Maximum zone-centre phonon frequency without LO shift, minimum optical phonon frequency and density for a set of crystals of space group I4_1/amd

For 8 crystals of space group I4_1/amd I computed the maximum zone-centre phonon frequency without LO shift, minimum optical phonon frequency and density with PBE in VASP 6.6.1, and the results are collected in the table below.

```
crystal  max. phonon at Γ, no LO shift (cm⁻¹)  min. optical phonon at Γ (cm⁻¹)  density (g/cm³)
BaLi4N2                                669.77                            55.77              3.0
ZrSnO4                                 798.23                            67.57              5.6
YAlN2                                  630.80                          −296.89              5.0
NaLuO2                                 431.68                            82.26              7.4
TiCO4                                  976.38                           112.76              4.0
Cu2PbO2                                578.64                          −179.05              7.8
LaNO4                                  840.11                            94.19              4.7
YInN2                                  477.95                           112.33              6.9
```

Cu2PbO2 has the highest density in the table at 7.8 g/cm³, while BaLi4N2 has the lowest at 3.0 g/cm³. Crystals with a higher density tend to have a lower maximum zone-centre phonon frequency without LO shift, though the trend is not strict. The trend breaks for LaNO4 relative to BaLi4N2, where a higher density (4.7 g/cm³ rather than 3.0 g/cm³) comes with a maximum zone-centre phonon frequency without LO shift that is higher, namely 840.11 cm⁻¹ rather than 669.77 cm⁻¹. Keep in mind that a negative value in this phonon table is really an imaginary frequency. An imaginary frequency indicates that the structure is unstable in this form.